Computed volume per atom and density of crystals of two elements

For 13 crystals of two elements, the volume per atom and density given here were obtained from calculations with revPBE, performed in VASP. Of the quantities listed, the mean atomic mass alone is taken from the formula and not from the calculations.

```
crystal,structure,volume per atom (Å³),density (g/cm³),mean atomic mass (u)
HoSe,CsCl type,24.2,8.36,122.0
PbTe,rock salt,36.4,7.64,167.4
HgTe,zinc blende,38.1,7.16,164.1
HgS,zinc blende,27.8,6.94,116.3
TaF3,ReO3 type,17.9,5.52,59.5
GaSb,zinc blende,30.8,5.17,95.7
BAs,zinc blende,14.2,5.02,42.9
BeTe,zinc blende,23.2,4.88,68.3
NiSi2,fluorite,13.7,4.66,38.3
ScAl3,Cu3Au type,17.6,2.97,31.5
ScF3,ReO3 type,17.3,2.45,25.5
AlP,zinc blende,21.1,2.28,29.0
MgS,wurtzite,23.6,1.98,28.2
```

Crystals with a higher mean atomic mass generally have a larger volume per atom as well, although the relation is not strict. A counterexample is provided by BAs and MgS. With a mean atomic mass of 42.9 u, BAs exceeds the 28.2 u of MgS in this respect, yet its volume per atom is smaller: 14.2 Å³, as opposed to 23.6 Å³ for MgS.